This table covers 9 films with (0001) faces. For each, it gives the mean nearest-neighbour distance and surface energy, calculated with PET-OMat-S in UPET.

```
crystal         crystal structure    film  mean nearest-neighbour distance (Å)  surface energy (J/m²)
Li2MgPb(0001)            P6_3/mmc  13.0 Å                               2.8620                   0.28
FeCo2(0001)             CdI2 type  18.5 Å                               2.4792                   2.12
Fe4CoNi2(0001)               R-3m   5.7 Å                               2.3365                   2.16
VGe2(0001)                 P6_222   4.4 Å                               2.5132                   1.26
CoCu2(0001)                 P-3m1  12.7 Å                               2.5112                   1.50
Mg3Cd(0001)              P6_3/mmc   5.1 Å                               3.1479                   0.54
LaCl3(0001)                P6_3/m   4.3 Å                               2.8111                   0.07
TaSi(0001)               P6_3/mmc  14.8 Å                               2.4843                   1.35
WMo3(0001)                   R-3m   3.7 Å                               2.4648                   2.99
```

The surface energy is highest for WMo3(0001), at 2.99 J/m², and lowest for LaCl3(0001), at 0.07 J/m². Surface energy and mean nearest-neighbour distance mostly run in opposite directions. A higher surface energy usually comes with a smaller mean nearest-neighbour distance. An exception is Mg3Cd(0001). Its surface energy of 0.54 J/m² is higher than the 0.07 J/m² of LaCl3(0001). Its mean nearest-neighbour distance of 3.1479 Å is larger than the 2.8111 Å of LaCl3(0001).